Calculated distance to the site's neighbours, change in volume per atom and substitution energy for point defects in crystals that contain indium

What this table holds is the distance to the site's neighbours, change in volume per atom and substitution energy of 8 point defects in crystals that contain indium. None of it is measured: every value comes from PET-OMat-S calculations run in UPET.

```
crystal     crystal structure                      defect  mean distance to neighbours (Å)  change in volume (%)  substitution energy (eV)
InRu                CsCl type  Ti-doped, cell of 32 atoms                             2.74                  -0.9                     -1.98
AlInBiAs                  R3m  Se-doped, cell of 28 atoms                             2.78                   1.2                     -0.42
In2O3                    R-3c  Sn-doped, cell of 30 atoms                             2.15                   0.4                      0.31
In2AsP                    R3m  Si-doped, cell of 28 atoms                             2.39                  -2.0                      0.40
Sc4InN5                  C2/m   C-doped, cell of 30 atoms                             2.28                   0.8                      3.32
In7As4P3                   R3  Sn-doped, cell of 28 atoms                             2.78                   1.7                      1.28
GaInSbP                   R3m  Pb-doped, cell of 28 atoms                             2.82                   1.3                      0.78
AlIn5As2P4               P3m1  Sn-doped, cell of 48 atoms                             2.77                   0.9                      1.34
```

The change in volume per atom and the distance to the site's neighbours go the same way on the whole, in that the larger the one, the larger the other, as a rule rather than without fail. The tendency does not hold for every pair. Sn-doped In2O3 has the larger change in volume per atom (0.4 % against -2.0 % for Si-doped In2AsP), yet its distance to the site's neighbours of 2.15 Å is smaller than that of Si-doped In2AsP, at 2.39 Å. Of all the crystals here, the change in volume per atom is largest for Sn-doped In7As4P3 (1.7 %) and smallest for Si-doped In2AsP (-2.0 %). All the defects are neutral, with energies taken for atoms exchanged with the pure elements.